## Minimum direct gap and effective electron mass computed for crystals that contain lutetium

For 12 crystals that contain lutetium, the minimum direct gap and effective electron mass were calculated at the PBEsol level using GPAW. The results are collected in the following table. The crystal structures were relaxed beforehand with PBE. The mean atomic mass column is derived from the formula of each crystal, not calculated.

```json
[
  {"crystal": "Lu3GaO6", "structure": "Cm", "minimum direct gap (eV)": 2.623, "electron mass (mₑ)": 0.38, "mean atomic mass (u)": 69.06},
  {"crystal": "LuInO3", "structure": "R32", "minimum direct gap (eV)": 2.215, "electron mass (mₑ)": 0.26, "mean atomic mass (u)": 67.56},
  {"crystal": "LuYO3", "structure": "P3m1", "minimum direct gap (eV)": 3.927, "electron mass (mₑ)": 0.43, "mean atomic mass (u)": 62.37},
  {"crystal": "LuYO3", "structure": "R32", "minimum direct gap (eV)": 4.163, "electron mass (mₑ)": 0.41, "mean atomic mass (u)": 62.37},
  {"crystal": "LuGaO3", "structure": "R32", "minimum direct gap (eV)": 2.750, "electron mass (mₑ)": 0.29, "mean atomic mass (u)": 58.54},
  {"crystal": "LuCrO3", "structure": "R-3c", "minimum direct gap (eV)": 1.553, "electron mass (mₑ)": 1.10, "mean atomic mass (u)": 54.99},
  {"crystal": "Lu2ScAlO6", "structure": "P-6m2", "minimum direct gap (eV)": 2.829, "electron mass (mₑ)": 0.87, "mean atomic mass (u)": 51.79},
  {"crystal": "LaLuSc2O6", "structure": "R32", "minimum direct gap (eV)": 3.698, "electron mass (mₑ)": 0.65, "mean atomic mass (u)": 49.98},
  {"crystal": "LuGa3O6", "structure": "Cm", "minimum direct gap (eV)": 2.102, "electron mass (mₑ)": 0.28, "mean atomic mass (u)": 48.01},
  {"crystal": "LaLuAl2O6", "structure": "P-3m1", "minimum direct gap (eV)": 3.497, "electron mass (mₑ)": 0.37, "mean atomic mass (u)": 46.38},
  {"crystal": "LuBe2N2Cl", "structure": "P-6m2", "minimum direct gap (eV)": 1.548, "electron mass (mₑ)": 0.88, "mean atomic mass (u)": 42.74},
  {"crystal": "LuYSi2O7", "structure": "C2", "minimum direct gap (eV)": 4.625, "electron mass (mₑ)": 0.48, "mean atomic mass (u)": 39.28}
]
```

The mean atomic mass and the minimum direct gap show no clear relation in this table. At one end of the minimum direct gap range stands LuYSi2O7 with 4.625 eV. At the other end stands LuBe2N2Cl with 1.548 eV.